**Drude plasma energy and density of states near the Fermi level of crystals that contain copper**

Below are 18 crystals that contain copper. Their Drude plasma energy and density of states near the Fermi level were calculated using r2SCAN as implemented in the unnamed code.

```
crystal            Drude plasma energy (eV)  DOS within 0.2 eV of the Fermi level (states/eV per atom)
TiCuPtW (P4mm)                          3.5                                                       0.96
NiCu3 (Pmmm)                            6.1                                                       0.49
Cu4AgSn (F-43m)                         6.8                                                       0.38
Al3NiCuPt (Amm2)                        6.6                                                       0.30
Cu2W (P6/mmm)                           4.6                                                       0.87
AlCu3 (Fm-3m)                           9.3                                                       0.26
TiTaCu2 (Heusler)                       3.6                                                       1.12
CaCu2Si2 (I4/mmm)                       5.9                                                       0.29
Cu3Sn (I4/mmm)                          7.7                                                       0.22
AlCuPt2 (P3m1)                          5.7                                                       0.34
TiAl2Cu (P3m1)                          3.5                                                       0.72
Al4Cu (I4/mmm)                          9.3                                                       0.32
TiCuMo (P4/nmm)                         4.6                                                       0.48
TiAlCu (Imma)                           3.8                                                       0.48
Al3Cu (Cmmm)                            9.7                                                       0.34
CuAgSn2 (P-3m1)                         7.6                                                       0.33
TiCu2Mo (P-6m2)                         5.3                                                       0.90
InCuSn2 (P-6m2)                         7.9                                                       0.39
```

The Drude plasma energy generally runs against the density of states near the Fermi level: where one is higher, the other is usually lower. One exception is InCuSn2, whose density of states near the Fermi level of 0.39 states/eV per atom is higher than the 0.29 states/eV per atom of CaCu2Si2, whilst its Drude plasma energy, 7.9 eV, is higher than 5.9 eV. The highest density of states near the Fermi level belongs to TiTaCu2 (1.12 states/eV per atom), the lowest density of states near the Fermi level to Cu3Sn (0.22 states/eV per atom).